We calculated the lattice thermal conductivity at 300 K and Debye temperature for 8 crystals that contain gallium with r2SCAN in the unnamed code. The results are given in the table. Only the mean atomic mass was independent of the calculations, being fixed by the formula of each crystal.

| crystal | lattice thermal conductivity at 300 K (W/(m K)) | elastic Debye temperature (K) | mean atomic mass (u) |
|---|---|---|---|
| Ga2Ru (Fddd) | 8 | 446.24 | 80.17 |
| GaIn2SbAs2 (P3m1) | 10 | 248.47 | 95.16 |
| Ga3InAs4 (P-43m) | 23 | 316.66 | 77.96 |
| Ga3As2P (I-4m2) | 36 | 378.70 | 65.00 |
| GaAlAs2 (P3m1) | 37 | 369.80 | 61.64 |
| GaAlAs2 (P-4m2) | 45 | 373.44 | 61.64 |
| AlGaIn4N6 (P3m1) | 53 | 447.41 | 53.34 |
| Ga2InN3 (Imm2) | 81 | 525.86 | 49.38 |

When the crystals were compared by Debye temperature and by mean atomic mass, a higher Debye temperature was mostly matched by a lower mean atomic mass. One exception was Ga2Ru. Its Debye temperature of 446.24 K was higher than the 369.80 K of GaAlAs2 (P3m1), but its mean atomic mass of 80.17 u was higher than the 61.64 u of GaAlAs2 (P3m1).

The crystals Ga2Ru and AlGaIn4N6 had nearly the same Debye temperature, 446.24 K and 447.41 K, but clearly different mean atomic masses, 80.17 u and 53.34 u. In this set, the Debye temperature ranged from 248.47 K for GaIn2SbAs2 to 525.86 K for Ga2InN3. For the 5 entries that contain arsenic, the mean Debye temperature came to 337.41 K, whereas the other entries gave 473.17 K.